Calculated elastic constant C12 and heat capacity at 300 K of crystals that contain lanthanum

The following values of elastic constant C12 and heat capacity at 300 K were obtained from PBEsol calculations in Quantum ESPRESSO 7.5 for 9 crystals that contain lanthanum.

| crystal | structure | C12 (GPa) | isobaric heat capacity at 300 K (J/(K·mol of atoms)) |
|---|---|---|---|
| LaCuO2 | R-3m | 71.95 | 20.98 |
| La2O3 | P-3m1 | 130.95 | 22.02 |
| KLaO2 | R-3m | 59.25 | 22.87 |
| RbLaO2 | R-3m | 56.77 | 23.07 |
| La2S3 | P-3m1 | 65.14 | 23.66 |
| RbLaS2 | R-3m | 25.17 | 24.24 |
| LaTl | CsCl type | 50.09 | 25.71 |
| LaPb3 | Cu3Au type | 44.88 | 25.91 |
| LaTl3 | Cu3Au type | 42.29 | 25.95 |

- Of all crystals listed, LaTl3 has the highest heat capacity at 300 K (25.95 J/(K·mol of atoms)), while LaCuO2 has the lowest (20.98 J/(K·mol of atoms)).
- Crystals with a higher heat capacity at 300 K tend to have a lower elastic constant C12.
- One exception concerns LaPb3 and RbLaS2. The heat capacity at 300 K is higher for LaPb3 (25.91 J/(K·mol of atoms)) than for RbLaS2 (24.24 J/(K·mol of atoms)), while the elastic constant C12 of LaPb3, at 44.88 GPa, is higher than that of RbLaS2, at 25.17 GPa.
- Averaged over the 4 crystals that contain oxygen, the heat capacity at 300 K is 22.23 J/(K·mol of atoms). For the remaining crystals the mean is 25.09 J/(K·mol of atoms).